**Computed minimum direct gap and electron affinity for a set of films that contain oxygen**

The 13 films that contain oxygen below are listed with their minimum direct gap and electron affinity, computed by PBE+D3(BJ) in SIESTA 5.4.2.

```
crystal	crystal structure	film	minimum direct gap (eV)	electron affinity (eV)
Li2SO4(001)	P2_1/c	8.0 Å	5.9	1.277
KCaCO3F(11-20)	P-6m2	12.7 Å	4.4	1.224
La2O3(0001)	P-3m1	5.9 Å	4.1	1.441
Li2O(110)	antifluorite	11.5 Å	3.8	1.058
MgSiO3(10-11)	R-3	8.0 Å	3.2	2.108
Ba2SO(11-20)	R-3m	8.3 Å	2.6	0.517
BaBiBrO2(100)	I4mm	4.1 Å	2.5	2.828
RbAlO2(010)	Pna2_1	4.0 Å	2.3	1.766
Ba2LaSbO6(010)	C2/m	6.1 Å	2.3	1.960
GaInO3(0001)	R-3	9.4 Å	1.7	4.799
MgZnO2(10-10)	R-3m	3.5 Å	1.5	3.586
ZnCdO2(11-20)	R3m	10.1 Å	0.8	4.735
Ag2O(111)	Pn-3m	8.3 Å	0.6	4.483
```

Crystals with a larger electron affinity tend to have a smaller minimum direct gap. A deviation: Li2SO4(001) has electron affinity 1.277 eV and minimum direct gap 5.9 eV, while Ba2SO(11-20) has electron affinity 0.517 eV and minimum direct gap 2.6 eV. Although the electron affinity of Li2SO4(001) is larger, its minimum direct gap is larger. No crystal in the table exceeds GaInO3(0001) in electron affinity (4.799 eV), and none falls below Ba2SO(11-20) (0.517 eV).